Crystals of space group P-6m2: longitudinal speed of sound, Drude plasma energy and basal-plane product of resistivity and mean free path

Listed here are 15 crystals of space group P-6m2 together with their longitudinal speed of sound, Drude plasma energy and basal-plane product of resistivity and mean free path. The calculations used PBEsol as implemented in VASP.

| crystal | longitudinal speed of sound (km/s) | Drude plasma energy (eV) | basal-plane product of resistivity and mean free path (×10⁻¹⁶ Ω m²) |
|---|---|---|---|
| Ag2AuSn | 3.2 | 8.351 | 8.175 |
| InAg2Au | 3.4 | 7.234 | 10.794 |
| Au2SnBi | 3.1 | 7.198 | 10.203 |
| Zn3Pt | 4.1 | 7.001 | 9.564 |
| NiIrRu2 | 6.0 | 6.461 | 5.417 |
| Al3Ni | 5.9 | 6.389 | 9.733 |
| TaMoN2 | 7.2 | 5.401 | 9.085 |
| ZrHfN2 | 6.8 | 5.018 | 27.627 |
| Ta2NbCN2 | 7.0 | 3.970 | 10.480 |
| BaAlSi | 5.1 | 3.442 | 16.202 |
| Sr2NiCuAs2 | 4.6 | 3.294 | 17.400 |
| TiMo2CN2 | 9.2 | 2.822 | 14.018 |
| TiNb2N3 | 8.9 | 2.756 | 14.285 |
| Nb2WCN2 | 7.6 | 2.616 | 17.026 |
| TiW2CN2 | 7.6 | 2.563 | 18.759 |

Longitudinal speed of sound ranges from 3.1 km/s for Au2SnBi up to 9.2 km/s for TiMo2CN2. Crystals with a higher Drude plasma energy mostly have a lower longitudinal speed of sound. Compare TaMoN2 with Sr2NiCuAs2. TaMoN2 has the higher Drude plasma energy, 5.401 eV against 3.294 eV, and still its longitudinal speed of sound of 7.2 km/s is higher than the 4.6 km/s of Sr2NiCuAs2. Averaged over the 3 crystals that contain gold, the longitudinal speed of sound is 3.2 km/s. The remaining crystals average 6.7 km/s.